**Results for crystals of space group P3m1 that contain phosphorus: band gaps**

Listed here are band gaps for 11 crystals of space group P3m1 that contain phosphorus. They were obtained from calculations with GPAW at the SCAN level. The crystal structures had been relaxed with PBE before these calculations. Mean atomic masses follow from the formula of each crystal and are not results of the calculations. It is not shown here that all of these crystals are obtainable. Several may exist only on paper.

```
crystal       mean atomic mass (u)  band gap (eV)
Al2GaP3                         36          1.919
GaAlP2                          40          1.846
Al3As2P                         44          1.728
Al3SbAsP                        51          0.819
GaInP2                          62          0.813
Al4Ga2Sb4AsP                    70          0.345
GaSb2P3                         68          0.242
Ga3SbAsP                        73          0.000
ZnSiP2                          39          0.000
Ga4In4As5P3                     75          0.000
In3SbAsP                        95          0.000
```

The band gap and the mean atomic mass broadly move in opposite directions: a larger band gap usually comes with a lower mean atomic mass. A counterexample is GaInP2 against ZnSiP2: its band gap is larger (0.813 eV against 0.000 eV), but its mean atomic mass of 62 u is higher than the 39 u of ZnSiP2. The mean band gap is 1.331 eV over the 5 crystals that contain aluminium and 0.176 eV over all other entries.